Calculated maximum gap near the Fermi level, substitution energy and distance to the site's neighbours of point defects in crystals that contain zinc

In this example we computed the maximum gap near the Fermi level, substitution energy and distance to the site's neighbours of 10 point defects in crystals that contain zinc. Every calculation used PBEsol and was run in VASP.

| crystal | crystal structure | defect | max. gap near the Fermi level (eV) | substitution energy (eV) | mean distance to neighbours (Å) |
|---|---|---|---|---|---|
| YZnGaO4 | R3m | Ag-doped, cell of 28 atoms | 1.04 | 3.357 | 2.200 |
| Zn2Cd3Se2S3 | Cm | P-doped, cell of 30 atoms | 0.98 | 2.180 | 2.358 |
| Zn2BeCd3S6 | P3m1 | Ag-doped, cell of 36 atoms | 1.28 | 1.643 | 2.440 |
| ZnSe | zinc blende | In-doped, cell of 32 atoms | 0.96 | 1.515 | 2.698 |
| ZnN2O6 | Pa-3 | Ga-doped, cell of 36 atoms | 3.20 | 1.349 | 2.002 |
| Zn2CdSeS2 | P3m1 | In-doped, cell of 24 atoms | 0.80 | 1.213 | 2.618 |
| MgZn2O3 | P3m1 | Ga-doped, cell of 24 atoms | 1.05 | -0.143 | 1.900 |
| Zn3Cd2S5 | R3m | Mg-doped, cell of 30 atoms | 1.42 | -1.262 | 2.452 |
| ZnCd3Se2S2 | P3m1 | Mg-doped, cell of 32 atoms | 0.72 | -1.478 | 2.543 |
| ZnCdSiGeO6 | R3 | Al-doped, cell of 40 atoms | 2.45 | -1.773 | 2.051 |

Looking down the distance to the site's neighbours column, we found the largest value for In-doped ZnSe (2.698 Å) and the smallest for Ga-doped MgZn2O3 (1.900 Å). The distance to the site's neighbours and the maximum gap near the Fermi level tended to move in opposite directions. Crystals whose distance to the site's neighbours was larger mostly had a maximum gap near the Fermi level that was smaller. The trend breaks for Mg-doped Zn3Cd2S5 and Ag-doped YZnGaO4. Although the distance to the site's neighbours of Mg-doped Zn3Cd2S5 is larger (2.452 Å, compared with 2.200 Å for Ag-doped YZnGaO4), the maximum gap near the Fermi level of Mg-doped Zn3Cd2S5 is larger (1.42 eV, compared with 1.04 eV). The mean distance to the site's neighbours was 2.038 Å for the 4 crystals that contain oxygen and 2.518 Å for all the others. All defects were treated as neutral, and their energies were given for atoms exchanged with the pure elements.